**Bulk moduli in crystals of space group C2/m from calculations**

For 7 crystals of space group C2/m, the bulk moduli were calculated with LDA. The calculations were done in the unnamed plane-wave code. The table shows the results. The calculations did not produce the mean atomic mass. It was worked out from the formula.

```
crystal	bulk modulus (GPa)	mean atomic mass (u)
AlCl3	19	33.3
Bi	56	209.0
TaSb2	117	141.5
Ni3Sn4	124	93.0
NbP2	170	51.6
Nb2O5	185	38.0
WP2	211	81.9
```

In this table, the mean atomic mass and the bulk modulus are not clearly related. WP2 has a bulk modulus of 211 GPa. This is the highest bulk modulus in the table. AlCl3 has the lowest bulk modulus, at 19 GPa.